# A survey of volume per atom, longitudinal speed of sound, Young's modulus and elastic constant C13 in crystals of space group P-42_1m

All entries in the table below, the volume per atom, longitudinal speed of sound, Young's modulus and elastic constant C13 of 6 crystals of space group P-42_1m, are results of calculations with MACE-MPA-0 performed in MACE.

```
crystal  volume per atom (Å³)  longitudinal speed of sound (km/s)  Young's modulus (GPa)  C13 (GPa)
TaVO4                   11.53                                 6.7                  234.9        141
HfGeO4                  11.12                                 6.4                  254.2        130
TiTaO4                  11.49                                 6.5                  203.7        145
TiVO4                   10.55                                 8.5                  224.8        178
TiNbO4                  11.53                                 7.7                  197.0        154
TaNbO4                  12.12                                 6.7                  200.8        209
```

The elastic constant C13 and the longitudinal speed of sound broadly go together: where the elastic constant C13 is higher, the longitudinal speed of sound is usually higher as well. A counterexample is provided by TaNbO4 and TiNbO4. With an elastic constant C13 of 209 GPa, TaNbO4 lies above TiNbO4 at 154 GPa, but its longitudinal speed of sound, at 6.7 km/s, is lower than the 7.7 km/s found for TiNbO4.